We start with 14 crystals of space group Cmm2. Their density, volume per atom and formation energy were calculated with PET-OMat-S in UPET, and the table shows the results.

```
crystal      density (g/cm³)  volume per atom (Å³)  formation energy (eV/atom)
Na3LiBr2Cl2             2.09                  30.5                      −1.767
Rb4MoSe2S2              3.34                  36.4                      −0.852
Mg3Zn3Cd2S8             3.43                  22.7                      −0.991
Ca3CdI2N2               3.64                  29.4                      −0.843
Mg3HgSe2S2              3.98                  25.9                      −1.030
Si3Ge2C3                4.07                  13.5                       0.336
VCu3Se2S2               4.60                  20.9                      −0.556
Si5Sn2Pb                4.63                  26.2                       0.238
ZrSnSe2S2               4.65                  25.7                      −0.747
Al5Co3Cu4               5.93                  13.2                      −0.025
Cu8Te3SeS4              6.17                  18.5                       0.128
ZrCo5PtGe6              9.33                  13.9                      −0.325
TaNbAgMo3              11.00                  16.8                       0.119
Ni3Pt5                 17.06                  14.0                      −0.053
```

The volume per atom is largest for Rb4MoSe2S2 (36.4 Å³) and smallest for Al5Co3Cu4 (13.2 Å³). The density runs against the volume per atom here. In most pairs of crystals, the one with the larger volume per atom has the lower density. One exception is worth pointing out: Cu8Te3SeS4 has a larger volume per atom than Si3Ge2C3 (18.5 Å³ against 13.5 Å³), but its density is higher, 6.17 g/cm³ compared with 4.07 g/cm³. The higher density of Cu8Te3SeS4 compared with Si3Ge2C3 comes from its heavier atoms, with a mean atomic mass of 68.65 u against 33.19 u. This is enough to overcome the larger volume per atom of Cu8Te3SeS4, because density is simply mass per atom divided by volume per atom. Another exception is found with Si5Sn2Pb and Mg3Zn3Cd2S8. Si5Sn2Pb has the larger volume per atom of the two (26.2 Å³ against 22.7 Å³), yet its density is higher than that of Mg3Zn3Cd2S8 (4.63 g/cm³ against 3.43 g/cm³). Even with more volume per atom, Si5Sn2Pb ends up denser than Mg3Zn3Cd2S8. Its atoms have a mean mass of 73.13 u, compared with 46.90 u for Mg3Zn3Cd2S8. As density is the ratio of mean atomic mass to volume per atom, the larger mass of Si5Sn2Pb explains the result. The volume per atom of ZrCo5PtGe6, 13.9 Å³, is close to the 14.0 Å³ of Ni3Pt5, but the two crystals are clearly apart in density, with 9.33 g/cm³ and 17.06 g/cm³.